For 11 crystals of space group P2/m that contain oxygen, the volume per atom and density were computed with PET-MAD-S 1.6 using UPET, and the results are collected in the following table. The mean atomic mass listed for each crystal is fixed by its formula rather than computed.

| crystal | volume per atom (Å³) | mean atomic mass (u) | density (g/cm³) |
|---|---|---|---|
| GaInCu2O4 | 12.2 | 46.95 | 6.4 |
| Co2PdPtO4 | 10.2 | 60.42 | 9.8 |
| SiGe2SnO8 | 9.6 | 35.00 | 6.1 |
| Cd4SiGeO8 | 11.1 | 48.45 | 7.2 |
| SiSn3O8 | 11.0 | 42.68 | 6.5 |
| WSiGe4O8 | 13.2 | 45.03 | 5.7 |
| Co2PdPbO4 | 11.4 | 61.94 | 9.0 |
| Si3GeO8 | 8.2 | 23.74 | 4.8 |
| HfTi3O8 | 10.9 | 37.51 | 5.7 |
| WGe4SnO8 | 14.4 | 51.50 | 5.9 |
| La4S3O3 | 21.9 | 69.98 | 5.3 |

The volumes per atom range from 8.2 Å³ for Si3GeO8 to 21.9 Å³ for La4S3O3. The volumes per atom roughly follow the mean atomic masses, with the larger volumes per atom found mostly among the crystals of higher mean atomic mass. A counterexample is Co2PdPtO4, whose mean atomic mass (60.42 u) is higher than that of WSiGe4O8 (45.03 u) but whose volume per atom (10.2 Å³) is smaller than the value for WSiGe4O8 (13.2 Å³). Similarly, the results for Co2PdPbO4 and WGe4SnO8 do not fit the tendency. With 61.94 u and 51.50 u, respectively, the mean atomic mass is higher for Co2PdPbO4, but the volume per atom of Co2PdPbO4, 11.4 Å³, is smaller than that of WGe4SnO8, 14.4 Å³.